### Table of formation energy, maximum zone-centre phonon frequency without LO shift and volume per atom for crystals of space group Cmm2

For 12 crystals of space group Cmm2, the formation energy, maximum zone-centre phonon frequency without LO shift and volume per atom were calculated with MACE-MPA-0 using MACE, and the results are given below.

```json
[
  {"crystal": "Si5Sn2C", "formation energy (eV/atom)": 0.283, "max. phonon at Γ, no LO shift (cm⁻¹)": 547.05, "volume per atom (Å³)": 20.74},
  {"crystal": "Si5GeSn2", "formation energy (eV/atom)": 0.102, "max. phonon at Γ, no LO shift (cm⁻¹)": 384.88, "volume per atom (Å³)": 24.18},
  {"crystal": "TaW2Mo3", "formation energy (eV/atom)": -0.044, "max. phonon at Γ, no LO shift (cm⁻¹)": 231.55, "volume per atom (Å³)": 16.22},
  {"crystal": "MnFe7B4", "formation energy (eV/atom)": -0.313, "max. phonon at Γ, no LO shift (cm⁻¹)": 518.94, "volume per atom (Å³)": 8.95},
  {"crystal": "NbIr2RuO8", "formation energy (eV/atom)": -1.410, "max. phonon at Γ, no LO shift (cm⁻¹)": 687.71, "volume per atom (Å³)": 11.40},
  {"crystal": "SiGePb2O8", "formation energy (eV/atom)": -1.529, "max. phonon at Γ, no LO shift (cm⁻¹)": 697.34, "volume per atom (Å³)": 11.58},
  {"crystal": "HfSiSn2O8", "formation energy (eV/atom)": -2.456, "max. phonon at Γ, no LO shift (cm⁻¹)": 789.42, "volume per atom (Å³)": 11.30},
  {"crystal": "ZrTi2Pb3O9", "formation energy (eV/atom)": -2.511, "max. phonon at Γ, no LO shift (cm⁻¹)": 764.66, "volume per atom (Å³)": 14.81},
  {"crystal": "Zr2GeSnO8", "formation energy (eV/atom)": -2.572, "max. phonon at Γ, no LO shift (cm⁻¹)": 735.57, "volume per atom (Å³)": 12.22},
  {"crystal": "HfSi2GeO8", "formation energy (eV/atom)": -2.662, "max. phonon at Γ, no LO shift (cm⁻¹)": 894.23, "volume per atom (Å³)": 9.49},
  {"crystal": "HfTi2NbO8", "formation energy (eV/atom)": -3.166, "max. phonon at Γ, no LO shift (cm⁻¹)": 684.22, "volume per atom (Å³)": 11.73},
  {"crystal": "Zr2HfSiO8", "formation energy (eV/atom)": -3.265, "max. phonon at Γ, no LO shift (cm⁻¹)": 775.85, "volume per atom (Å³)": 11.71}
]
```

At 0.283 eV/atom, the formation energy of Si5Sn2C is the highest in the table. The lowest is that of Zr2HfSiO8, at −3.265 eV/atom. Where the formation energy is higher, the maximum zone-centre phonon frequency without LO shift is mostly lower. HfSiSn2O8 and HfTi2NbO8 go against this tendency. The formation energy of HfSiSn2O8 is higher (−2.456 eV/atom against −3.166 eV/atom), yet its maximum zone-centre phonon frequency without LO shift is higher: 789.42 cm⁻¹ against 684.22 cm⁻¹. Another case runs against the trend: Si5Sn2C has a higher formation energy than TaW2Mo3 (0.283 eV/atom and −0.044 eV/atom), but the maximum zone-centre phonon frequency without LO shift of Si5Sn2C is higher, with 547.05 cm⁻¹ against 231.55 cm⁻¹.